For 8 crystals that contain boron, GPAW 26.7.0 calculations at the PBE level give the volume per atom and formation energy shown below. The column of mean atomic mass follows directly from each formula.

| crystal | structure | volume per atom (Å³) | mean atomic mass (u) | formation energy (eV/atom) |
|---|---|---|---|---|
| ScTaB4 | Pmmm | 9.42 | 45 | -0.899 |
| LaPt2B | P6_222 | 17.96 | 135 | -0.894 |
| Hf2Ti3B2C3 | Cm | 11.78 | 56 | -0.648 |
| YNi2B2C | I4/mmm | 10.88 | 40 | -0.544 |
| CoB | Pnma | 7.78 | 35 | -0.389 |
| NbVB | P3m1 | 13.19 | 52 | -0.203 |
| ZnNi3B | Pm-3m | 11.09 | 50 | -0.155 |
| B4Sb3N | Pmm2 | 14.94 | 53 | 0.529 |

A larger volume per atom tends to go with a higher mean atomic mass. YNi2B2C and ScTaB4 break the pattern. The volume per atom of YNi2B2C is larger (10.88 Å³ against 9.42 Å³), but its mean atomic mass is lower (40 u against 45 u).